## Calculated surface energy and mean nearest-neighbour distance of films with (010) faces

Listed below are 7 films with (010) faces and their surface energy and mean nearest-neighbour distance, each computed in UPET 0.3.1 with PET-OMat-S.

| crystal | crystal structure | film | surface energy (J/m²) | mean nearest-neighbour distance (Å) |
|---|---|---|---|---|
| AlGaInN3(010) | Cm | 4.9 Å | 1.7 | 1.90 |
| AlGa2N3(010) | Imm2 | 9.5 Å | 1.8 | 1.90 |
| CoAuSi2(010) | Pmc2_1 | 18.1 Å | 1.2 | 2.34 |
| TiNi(010) | P2_1/m | 6.0 Å | 2.1 | 2.46 |
| AlGa2SbAs2(010) | Cm | 4.2 Å | 0.4 | 2.47 |
| FeNi(010) | Cmmm | 5.4 Å | 2.4 | 2.48 |
| Zn2CdHg2Te5(010) | Imm2 | 6.7 Å | 0.2 | 2.74 |

Within this set, the mean nearest-neighbour distance cannot be inferred from the surface energy in any clear way.